Crystals that contain tungsten compared by minimum direct gap, volume per atom and minimum optical phonon frequency

Calculated values of minimum direct gap, volume per atom and minimum optical phonon frequency for 13 crystals that contain tungsten are collected in the table. The calculations used PBE in the unnamed plane-wave code. Unlike the other columns, the mean atomic mass comes from the formula, not from the calculations.

| crystal | structure | mean atomic mass (u) | minimum direct gap (eV) | volume per atom (Å³) | min. optical phonon at Γ (cm⁻¹) |
|---|---|---|---|---|---|
| WSO6 | P4mm | 39.0 | 1.437 | 12.897 | -159.0 |
| WSiO5 | I4mm | 41.7 | 1.765 | 15.017 | -196.3 |
| Na2WO4 | Cmcm | 42.0 | 4.604 | 15.868 | 34.0 |
| TiWO5 | I4mm | 44.5 | 0.746 | 17.674 | -178.4 |
| MgWO4 | I4_1/amd | 45.4 | 4.506 | 13.170 | 44.9 |
| ZrWO5 | I4mm | 50.7 | 1.440 | 19.831 | -163.9 |
| W3MoO12 | P4 | 52.5 | 0.460 | 14.213 | -225.9 |
| CsYWMoO8 | P3m1 | 52.5 | 4.211 | 22.617 | 30.8 |
| WSnO5 | I4mm | 54.6 | 2.125 | 19.021 | -155.1 |
| In2WO6 | P4_2/mnm | 56.6 | 1.481 | 12.749 | 58.9 |
| WO3 | P6/mmm | 58.0 | 1.388 | 15.294 | -303.4 |
| HfWO5 | I4mm | 63.2 | 1.597 | 19.608 | -165.8 |
| WPbO4 | I4_1/amd | 75.8 | 3.780 | 17.960 | 48.4 |

The minimum direct gap is largest for Na2WO4 (4.604 eV) and smallest for W3MoO12 (0.460 eV). On the whole, the crystals with a larger minimum direct gap are also those with a higher minimum optical phonon frequency, with some exceptions.

Against the trend, the minimum optical phonon frequency of WSiO5 (-196.3 cm⁻¹) is lower than that of WSO6 (-159.0 cm⁻¹), even though the minimum direct gap of WSiO5 is larger, 1.765 eV against 1.437 eV. Step by step down the group, the minimum direct gap goes up: TiWO5 0.746 eV, ZrWO5 1.440 eV, HfWO5 1.597 eV.

Compared with measurement, PBE usually overestimates volumes slightly and therefore underestimates densities slightly. In the phonon table, a negative frequency stands for an imaginary one. Any such entry means that the structure is not stable in this form.